# The densities of states near the Fermi level of crystals that contain niobium

For 13 crystals that contain niobium, we collect here the densities of states near the Fermi level as calculated with PBEsol using VASP. The mean atomic mass is not a calculated result but follows directly from the chemical formula.

| crystal | structure | DOS within 0.2 eV of the Fermi level (states/eV per atom) | mean atomic mass (u) |
|---|---|---|---|
| TiNb | R-3m | 1.6 | 70 |
| Nb3Al | R-3m | 0.8 | 76 |
| Nb2CoCuSn2 | P3m1 | 0.8 | 91 |
| NbCo2Ni | P4/mmm | 0.7 | 67 |
| TiNbSi4 | I4/mmm | 0.6 | 42 |
| BaNbMnP2 | I-4m2 | 0.5 | 69 |
| KYNb2O6 | I-42m | 0.4 | 41 |
| TiNbWC2 | R3m | 0.4 | 70 |
| HfNbCN | R3m | 0.3 | 74 |
| Ba2NbSiS6 | P-3m1 | 0.3 | 59 |
| TaNbN2 | P3m1 | 0.2 | 75 |
| HfNb2Si6 | C222 | 0.2 | 59 |
| Ta3Nb2N5 | Cm | 0.1 | 80 |

Knowing the density of states near the Fermi level of a crystal here tells us little about its mean atomic mass. At one end of the range sits TiNb, with a density of states near the Fermi level of 1.6 states/eV per atom. At the other end is Ta3Nb2N5, with 0.1 states/eV per atom. On average, the density of states near the Fermi level comes to 0.9 states/eV per atom for the 3 crystals that contain titanium and to 0.4 states/eV per atom for the others.